Using SIESTA at the revPBE+D3(BJ) level, we calculated the change in volume per atom and maximum gap near the Fermi level of 7 point defects in crystals that contain zinc. The values are listed below.

| crystal | crystal structure | defect | change in volume (%) | max. gap near the Fermi level (eV) |
|---|---|---|---|---|
| ZnSb2O4 | P4_2/mbc | Cd-doped, cell of 28 atoms | 3.6 | 2.5 |
| MgZn3O4 | P-4m2 | F-doped, cell of 32 atoms | 1.7 | 1.3 |
| ZnCdTe2 | R3m | 14.3% Al | -0.3 | 1.1 |
| MgZn4O5 | I-4m2 | 12.5% Al | -0.4 | 1.1 |
| ZnCdSe2 | P3m1 | S-doped, cell of 36 atoms | -0.9 | 1.1 |
| ZnCdO2 | P3m1 | 25% Mg | 0.0 | 0.4 |
| Mg7ZnO8 | P2/m | 12.5% Cl | 15.2 | 1.8 |

The largest change in volume per atom here is that of Mg7ZnO8 with 12.5% Cl, 15.2 %, and the smallest is found for S-doped ZnCdSe2, -0.9 %. There is a general tendency for the change in volume per atom to rise with the maximum gap near the Fermi level: a larger maximum gap near the Fermi level mostly goes with a larger change in volume per atom. Compare MgZn4O5 with 12.5% Al with ZnCdO2 with 25% Mg: MgZn4O5 with 12.5% Al has the larger maximum gap near the Fermi level (1.1 eV against 0.4 eV) but the smaller change in volume per atom (-0.4 % against 0.0 %). Averaged over the 3 crystals that contain cadmium, the change in volume per atom is -0.4 %. The remaining crystals average 5.0 %.